Table of defect formation energy and density of states near the Fermi level for point defects in crystals that contain platinum

Calculations with r2SCAN in VASP gave the defect formation energy and density of states near the Fermi level of 15 point defects in crystals that contain platinum. The table shows the results.

```
crystal      crystal structure                                                      defect  defect formation energy (eV)  DOS within 0.4 eV of the Fermi level (states/eV per atom)
Pt2Mo                     Immm                         Pt-on-Mo antisite, cell of 27 atoms                          -0.1                                                        0.7
SrGa2NiPt               P4/nmm                                Ni vacancy, cell of 29 atoms                           0.5                                                        0.5
HfPtSi2                 Pmc2_1  Si vacancy (next to 4 Hf, 2 Pt and 4 Si), cell of 31 atoms                           2.0                                                        0.4
NbPt2Si3                Pmc2_1        Si vacancy (next to 4 Nb and 2 Pt), cell of 23 atoms                           2.7                                                        0.4
PtBi2                     P31m                  Bi vacancy (site 1 of 3), cell of 26 atoms                           0.8                                                        0.4
Zr2PtIr3Si4              P-4m2                                Zr vacancy, cell of 29 atoms                           3.6                                                        0.4
PtGe2                     Pnnm                         Pt-on-Ge antisite, cell of 24 atoms                           0.3                                                        0.4
LaPt3Si                   P4mm                                La vacancy, cell of 29 atoms                           4.6                                                        0.4
ZrPt3Si4                    Pm                  Pt vacancy (site 1 of 3), cell of 31 atoms                           1.3                                                        0.4
BaPtSi3                   I4mm                                Ba vacancy, cell of 24 atoms                           3.6                                                        0.3
PtTe2                CdI2 type                            H interstitial, cell of 28 atoms                           0.9                                                        0.3
NiPtSi2                     Pm                  Pt vacancy (site 3 of 3), cell of 23 atoms                           2.1                                                        0.3
NaPt3B                  P6/mmm                            H interstitial, cell of 31 atoms                           0.2                                                        0.3
Pd2PtIrSi4                  Pm                            O interstitial, cell of 33 atoms                          -1.2                                                        0.2
PtSb2                     Pa-3                         Sb-on-Pt antisite, cell of 48 atoms                           1.3                                                        0.2
```

The defect formation energy and the density of states near the Fermi level appear unrelated in this table. The 8 crystals that contain silicon have a mean defect formation energy of 2.3 eV. The others have a mean of 0.6 eV. The defect formation energy is highest for the La vacancy in LaPt3Si, at 4.6 eV. It is lowest for the O interstitial in Pd2PtIrSi4, at -1.2 eV.

All defects are neutral, and their energies refer to exchange of atoms with the pure elements.